## Tabulated band gaps of crystals that contain lead

The following table contains calculated values of the band gaps for 8 crystals that contain lead. The calculations were performed in VASP 6.6.1 with LDA. The geometries were taken from an earlier relaxation with PBE. It should be kept in mind that the mean atomic mass follows from the composition and was not calculated.

\begin{tabular}{lrrr}
\hline
crystal & structure & mean atomic mass (u) & band gap (eV) \\
\hline
SnPbBi2O6 & P4/mmm & 84 & 0.000 \\
GeSnPb2 & P3m1 & 151 & 0.000 \\
YScPb & I4/mmm & 114 & 0.000 \\
Pb2SeS & P4/mmm & 131 & 0.210 \\
Ba2Ti3PbO9 & P4/mmm & 51 & 1.709 \\
Ba2Zr3PbO9 & P4/mmm & 60 & 3.183 \\
Ba2Hf3PbO9 & P4/mmm & 77 & 3.242 \\
Ca3PbF8 & P4/mmm & 40 & 4.490 \\
\hline
\end{tabular}

A monotonic increase in band gap is seen down the group in the series Ba2Ti3PbO9 1.709 eV, Ba2Zr3PbO9 3.183 eV, Ba2Hf3PbO9 3.242 eV. The band gap tends to decrease as the mean atomic mass increases. Crystals whose mean atomic mass is higher mostly show a smaller band gap.

The tendency is not followed by Pb2SeS and SnPbBi2O6. Here Pb2SeS has the higher mean atomic mass, 131 u compared with 84 u, while its band gap of 0.210 eV is larger than the value of 0.000 eV for SnPbBi2O6. The 3 crystals that contain barium have a mean band gap of 2.711 eV, compared with 0.940 eV for the remaining crystals.